Volume per atom and density of crystals that contain hafnium

The data set covers 10 crystals that contain hafnium. For each of them the table gives the volume per atom and density, calculated with PBE in VASP 6.6.1.

| crystal | structure | volume per atom (Å³) | density (g/cm³) |
|---|---|---|---|
| Hf3NbO2 | P6/mmm | 15.01 | 12.2 |
| HfSi | rock salt | 19.21 | 8.9 |
| Hf4Pt | P6/mmm | 22.63 | 13.3 |
| Hf2N | rutile | 15.71 | 13.1 |
| HfB3N | Pm-3m | 9.44 | 7.9 |
| Hf3SnS4 | I4/mmm | 24.71 | 6.6 |
| HfOs | CsCl type | 17.29 | 17.7 |
| HfAu3Sb2 | P6/mmm | 22.66 | 12.4 |
| HfTi3O8 | Cmmm | 9.79 | 6.4 |
| HfO2 | Cm | 17.10 | 6.8 |

In this table I see no clear relation between the density and the volume per atom. To get the density in g/cm³, I divide the mean atomic mass in u by the volume per atom in Å³ and multiply by 1.6605. I split the table into the 3 crystals that contain oxygen and the others. The mean volume per atom is 13.97 Å³ for the first group and 18.81 Å³ for the second. In this table Hf3SnS4 reaches the largest volume per atom, 24.71 Å³, while HfB3N has the smallest volume per atom, 9.44 Å³. With density values of 13.3 g/cm³ and 13.1 g/cm³, Hf4Pt and Hf2N are almost alike in this respect. Their volume per atom values, 22.63 Å³ and 15.71 Å³, are not.